Each of the 14 crystals that contain silicon in this table has its shear modulus, minimum optical phonon frequency and bulk modulus given, calculated with MACE-MPA-0 in MACE.

| crystal | structure | shear modulus (GPa) | min. optical phonon at Γ (cm⁻¹) | bulk modulus (GPa) |
|---|---|---|---|---|
| HgSiSbN | P3m1 | 11.52 | 29.4 | 63.7 |
| ZrSiPb2O6 | Amm2 | 34.96 | 43.1 | 80.6 |
| LaFePtSi2 | I-4m2 | 68.48 | 103.5 | 112.4 |
| Si7Ge3C4 | Imm2 | 49.24 | 71.3 | 121.7 |
| HfTi2IrSi4 | Pm | 55.04 | 44.8 | 134.5 |
| CoCuSi4 | R-3m | 25.85 | 52.2 | 136.5 |
| Ni2SiGe | P2_1 | 44.58 | 112.9 | 156.5 |
| VFeSi2 | P2_1 | 79.13 | 135.6 | 159.3 |
| Fe4Si3C | R3 | 80.69 | 156.8 | 165.4 |
| NiRuSi4 | C2/m | 41.43 | 81.9 | 169.3 |
| Zr2WMoSi8 | C222 | 105.11 | 77.8 | 176.7 |
| Co5Ir3Si8 | Cm | 79.07 | 55.5 | 177.8 |
| PtIr2RuSi4 | Pm | 88.49 | 73.1 | 197.2 |
| ZnSiN2 | P-6m2 | 74.12 | -444.5 | 206.8 |

Crystals with a higher bulk modulus mostly have a higher shear modulus too. NiRuSi4 and LaFePtSi2 go against this. NiRuSi4 has the higher bulk modulus, 169.3 GPa to 112.4 GPa, while its shear modulus of 41.43 GPa is lower than the 68.48 GPa of LaFePtSi2. The shear modulus ranges from 11.52 GPa for HgSiSbN up to 105.11 GPa for Zr2WMoSi8. In the table, imaginary phonon frequencies are listed as negative numbers. So any row with a negative value describes a structure that is not stable in this form. Calculations of this kind do not show whether all of these crystals can be made, and some of them exist only on paper.